### Crystals that contain vanadium compared by maximum lasting d-shell moment and maximum instantaneous d-shell moment

For 15 crystals that contain vanadium we calculated the maximum lasting d-shell moment and maximum instantaneous d-shell moment with PBEsol+DMFT, running w2dynamics, and the results are summarised below. All structures were relaxed with r2SCAN before these calculations. The DMFT results are for the paramagnetic state at 600 K. The mean atomic mass column is derived from the formula and is not a result of the runs.

```
crystal,max. lasting moment of a d shell (μB),mean atomic mass (u),max. instantaneous moment of a d shell (μB)
V2O5 (Pmmn),0.042,25.98,1.463
VGaO4 (Cmcm),0.000,30.78,1.474
VZn2N3 (Cmc2_1),0.014,37.29,1.566
VO2 (rutile),0.648,27.65,1.572
V4N5 (I4/m),0.165,30.42,1.656
TaNbVN3 (P-6),0.130,61.14,1.705
Ti2VC3 (P-3m1),0.134,30.45,1.714
V7Cu (Im-3m),0.415,52.52,1.959
VPt (Pmma),0.488,123.01,1.971
TaVGe (I4/mmm),0.914,101.51,2.124
V2Se3 (R-3c),1.307,67.76,2.178
Hf3VN4 (Pmmm),2.074,80.31,2.483
Mg2VO3 (Immm),2.906,24.59,2.982
V2Zn5In (C222),3.133,67.95,3.444
V2MnGaCo4 (I4mm),3.321,57.78,3.530
```

- Of these crystals, V2MnGaCo4 has the largest maximum instantaneous d-shell moment, at 3.530 μB, whilst V2O5 has the smallest maximum instantaneous d-shell moment, at 1.463 μB.
- In most cases a crystal with a larger maximum instantaneous d-shell moment also has a larger maximum lasting d-shell moment.
- The tendency does not hold for Ti2VC3 against VO2: the maximum instantaneous d-shell moment is larger for Ti2VC3 (1.714 μB against 1.572 μB), whereas its maximum lasting d-shell moment is smaller (0.134 μB against 0.648 μB).